## Change in volume per atom, density of states near the Fermi level and distance to the site's neighbours for point defects in crystals that contain germanium

The table below lists the change in volume per atom, density of states near the Fermi level and distance to the site's neighbours of 10 point defects in crystals that contain germanium. All values were calculated with r2SCAN in VASP 6.6.1.

\begin{tabular}{lrrrrr}
\hline
crystal & crystal structure & defect & change in volume (\%) & DOS within 0.4 eV of the Fermi level (states/eV per atom) & mean distance to neighbours (Å) \\
\hline
Ni2Pd4Ge3 & Amm2 & 6.25\% Li & -0.64 & 0.247 & 2.538 \\
Si4GeC3 & P-43m & 16.7\% N & -1.20 & 0.066 & 1.979 \\
Ge & Ia-3 & As-doped, cell of 32 atoms & 0.56 & 0.236 & 2.533 \\
PdPtSiGe & Pm & 12.5\% Ga & -0.30 & 0.256 & 2.677 \\
BaPtGe & P2\_13 & 25\% K & -0.47 & 0.399 & 3.801 \\
Si8Ge7C & Amm2 & 14.3\% Sb & 2.93 & 0.144 & 2.559 \\
HfTiSi2Ge2 & F222 & 25\% Sc & 0.33 & 0.356 & 2.802 \\
WMoSi3Ge & Cm & 25\% Ga & 0.00 & 0.207 & 2.656 \\
W4Si5Ge3 & Amm2 & 20\% Al & 1.21 & 0.242 & 2.671 \\
Si2Ge5Sn & P3m1 & Sb-doped, cell of 32 atoms & 0.22 & 0.174 & 2.633 \\
\hline
\end{tabular}

The density of states near the Fermi level runs from 0.066 states/eV per atom for Si4GeC3 with 16.7% N up to 0.399 states/eV per atom for BaPtGe with 25% K. As a general tendency, the density of states near the Fermi level is higher where the distance to the site's neighbours is larger. Here is one case that does not fit: the distance to the site's neighbours is 2.656 Å for WMoSi3Ge with 25% Ga and 2.538 Å for Ni2Pd4Ge3 with 6.25% Li, while the density of states near the Fermi level is 0.207 states/eV per atom for WMoSi3Ge with 25% Ga and 0.247 states/eV per atom for Ni2Pd4Ge3 with 6.25% Li, so WMoSi3Ge with 25% Ga has the lower density of states near the Fermi level of the two. Averaged over the 7 crystals that contain silicon, the density of states near the Fermi level is 0.206 states/eV per atom. Over all the others, it is 0.294 states/eV per atom.